Calculations with PET-OMat-S in UPET give the maximum shift of a host atom and outward shift of the neighbours of the 10 aluminium vacancies in crystals that contain nitrogen listed below.

| crystal | crystal structure | defect | max. shift of a host atom (Å) | mean outward shift of neighbours (Å) |
|---|---|---|---|---|
| Sc3Al2N5 | R-3m | Al vacancy, cell of 39 atoms | 0.118 | 0.1 |
| ScAlInN3 | P3m1 | Al vacancy, cell of 23 atoms | 0.171 | 0.1 |
| AlN | wurtzite | Al vacancy, cell of 35 atoms | 0.178 | 0.2 |
| ScAlN2 | Cmmm | Al vacancy, +1.6% biaxial strain in the (110) plane, cell of 31 atoms | 0.260 | 0.2 |
| GaAlN2 | P3m1 | Al vacancy (site 1 of 3), cell of 47 atoms | 0.238 | 0.2 |
| ScAl3Ga2N6 | Cm | Al vacancy (site 1 of 3), cell of 35 atoms | 0.242 | 0.2 |
| Al5InN6 | R3 | Al vacancy (site 2 of 3), cell of 23 atoms | 0.244 | 0.2 |
| ScAl5N6 | R3 | Al vacancy (site 2 of 3), cell of 23 atoms | 0.352 | 0.3 |
| Al5GaIn2N8 | P3m1 | Al vacancy (site 5 of 5), cell of 47 atoms | 0.382 | 0.3 |
| InAlN2 | R3m | Al vacancy, cell of 27 atoms | 0.459 | 0.4 |

The Al vacancy in InAlN2 has the largest maximum shift of a host atom in the table, 0.459 Å, and the Al vacancy in Sc3Al2N5 has the smallest, at 0.118 Å. The maximum shift of a host atom and the outward shift of the neighbours tend to rise together: a larger maximum shift of a host atom usually comes with a larger outward shift of the neighbours.